# Results for crystals that contain antimony: band gaps

VASP was used to calculate band gaps at the DD-r2SCANH level for 6 crystals that contain antimony, and the table reports the values obtained. Atomic positions and cell parameters were taken from a preceding PBEsol relaxation. The column for mean atomic mass is derived from the composition alone.

| crystal | structure | mean atomic mass (u) | band gap (eV) |
|---|---|---|---|
| B3SbP2 | Imm2 | 36 | 1.171 |
| Ga3SbP2 | Imm2 | 65 | 1.381 |
| Al3SbP2 | Imm2 | 44 | 1.442 |
| CsMnSb | P4/nmm | 103 | 1.447 |
| RbMnSb | P4/nmm | 87 | 1.641 |
| KMnSb | P4/nmm | 72 | 1.733 |

- On the whole, mean atomic mass follows band gap. Entries with a larger band gap mostly show a higher mean atomic mass.
- The tendency does not hold for KMnSb compared with CsMnSb. Although the band gap of KMnSb is larger (1.733 eV against 1.447 eV), its mean atomic mass, 72 u, is lower than the 103 u of CsMnSb.
- Al3SbP2 and CsMnSb have nearly the same band gap (1.442 eV and 1.447 eV) but clearly different mean atomic masses (44 u and 103 u).
- The largest value of band gap is found for KMnSb, the smallest for B3SbP2. The two values are 1.733 eV and 1.171 eV.
- Going down the group in the series KMnSb 1.733 eV, RbMnSb 1.641 eV, CsMnSb 1.447 eV, the band gap decreases monotonically.